This table collects formation energy and static permittivity for 13 crystals that contain caesium, all obtained from LDA calculations in VASP.

```
crystal                    formation energy (eV/atom)  static relative permittivity
CsCdF3 (cubic perovskite)                       -2.65                            10
CsHF2 (I4/mcm)                                  -2.52                             6
CsCl (CsCl type)                                -2.17                             7
Cs5KCl6 (C2/m)                                  -2.14                            10
CsK2Cl3 (C2/m)                                  -2.09                             9
CsK3Cl4 (Im-3m)                                 -2.08                             9
Cs2ICl (R-3m)                                   -1.97                             5
Cs4WTeO6 (P3)                                   -1.88                             8
Cs2CdSe2O6 (R-3m)                               -1.56                             8
CsICl2 (R-3m)                                   -1.44                             8
CsYTe2 (R-3m)                                   -1.43                            13
CsKO (half-Heusler)                             -1.25                            11
CsKHI (P4mm)                                    -0.97                             7
```

CsYTe2 has the highest static permittivity in the table, 13, and Cs2ICl the lowest, 5. In this table, the static permittivity and the formation energy show no clear relation. The 3 crystals that contain iodine have a mean static permittivity of 7. The others average 9.